**Calculated Fermi velocities of crystals of two elements**

VASP calculations with AM05 give the Fermi velocities listed here for 11 crystals of two elements. Structures had been relaxed with PBE before these calculations. Mean atomic mass is fixed by the formula, so it is not a result of these calculations.

```
crystal            mean atomic mass (u)  mean Fermi velocity (×10⁵ m/s)
NiPd (C2/m)                          83                            2.23
Ni2Pd (Immm)                         75                            2.27
NiPd (R-3m)                          83                            2.73
FePd (R-3m)                          81                            3.61
FeCo (CsCl type)                     57                            3.79
NbN (NiAs type)                      53                            4.50
ScRu (CsCl type)                     73                            4.87
Ir2Ru (CdI2 type)                   162                            6.30
InBi (P4/nmm)                       162                            6.51
CoSi2 (fluorite)                     38                            7.46
Ag2Pd (Immm)                        107                            9.81
```

In this table the mean atomic mass and the Fermi velocity show no clear relation. Averaged over the 3 crystals that contain nickel, the Fermi velocity is 2.41 ×10⁵ m/s. The remaining crystals average 5.86 ×10⁵ m/s. The highest Fermi velocity belongs to Ag2Pd (9.81 ×10⁵ m/s), the lowest to NiPd (C2/m) (2.23 ×10⁵ m/s).